For 14 crystals that contain lithium I ran r2SCAN calculations in GPAW. The table shows the resulting band gaps. Before these calculations, the geometries had already been relaxed with PBEsol. The mean atomic mass in the table is taken from the formula and is not a calculation result.

| crystal | structure | band gap (eV) | mean atomic mass (u) |
|---|---|---|---|
| LiInTe2 | I4/mcm | 0.7 | 94 |
| LiTaS3 | R3c | 0.8 | 57 |
| Li2Pt | P6/mmm | 0.0 | 70 |
| LiCu3 | Cu3Au type | 0.0 | 49 |
| LiTaO3 | P4/mbm | 2.9 | 47 |
| Li2MnF6 | P4_2/mnm | 3.5 | 20 |
| LiTiS2 | P-3m1 | 0.0 | 30 |
| SrLi4Se2I2 | P4/mmm | 2.5 | 59 |
| LiAsSe2 | Cc | 0.5 | 60 |
| Li4Mg | C2/m | 0.0 | 10 |
| LiAlGe | half-Heusler | 0.3 | 36 |
| Li3N | P6/mmm | 1.5 | 9 |
| Li2CuAgF4 | P-6m2 | 0.0 | 33 |
| LiAlPCl | P6_3mc | 0.0 | 25 |

I can't see any clear relation between the band gap and the mean atomic mass in this table. I should add that a calculation like this does not show whether all of these crystals can be made, and some exist only on paper.